**Current results on net spin moment per atom and mean nearest-neighbour distance for films that contain nickel**

This report covers 16 films that contain nickel. For each of them I calculated the net spin moment per atom and mean nearest-neighbour distance with PBE in VASP 6.6.1, and the table gives the values.

| crystal | crystal structure | film | net moment per atom (μB) | mean nearest-neighbour distance (Å) |
|---|---|---|---|---|
| NiAs2O6(11-20) | P-31m | 7.3 Å | 0.2 | 1.82 |
| Ni2Cu(11-20) | CdI2 type | 3.8 Å | 0.4 | 2.39 |
| FeCoNi(100) | Imm2 | 4.9 Å | 1.8 | 2.40 |
| FeNi(100) | C2/m | 8.2 Å | 1.7 | 2.45 |
| Ni5Pt(100) | Cmmm | 7.2 Å | 0.6 | 2.45 |
| GaNi3(111) | Cu3Au type | 4.1 Å | 0.3 | 2.46 |
| FeNi2(110) | I4/mmm | 7.1 Å | 1.4 | 2.46 |
| NiPd(10-10) | R-3m | 4.7 Å | 0.5 | 2.47 |
| FeNiCu3(001) | – | 11 Å, Fe at the surface | 0.7 | 2.47 |
| Fe2Ni2Pt(100) | – | 7 Å, Pt at the surface | 1.5 | 2.47 |
| MnFeNi2(101) | – | 8 Å, Mn at the surface | 1.9 | 2.48 |
| MnNi(110) | P4/mmm | 10.4 Å | 2.2 | 2.48 |
| MnNiSb(110) | half-Heusler | 8.4 Å | 1.3 | 2.49 |
| Ni3Pt2Si(110) | – | 12 Å, Si at the surface | 0.2 | 2.51 |
| Ni3Pd(111) | Cu3Au type | 6.3 Å | 0.6 | 2.52 |
| Ni3CuPt2(110) | – | 12 Å, Cu at the surface | 0.5 | 2.55 |

I see no clear relation between mean nearest-neighbour distance and net spin moment per atom in this table. I compared FeNiCu3(001) and MnNi(110), whose mean nearest-neighbour distance is almost the same at 2.47 Å and 2.48 Å. Their net spin moment per atom, however, is clearly different, 0.7 μB for the first and 2.2 μB for the second. Ni3CuPt2(110) comes out with the largest mean nearest-neighbour distance in the table, 2.55 Å, while the smallest mean nearest-neighbour distance, 1.82 Å, belongs to NiAs2O6(11-20).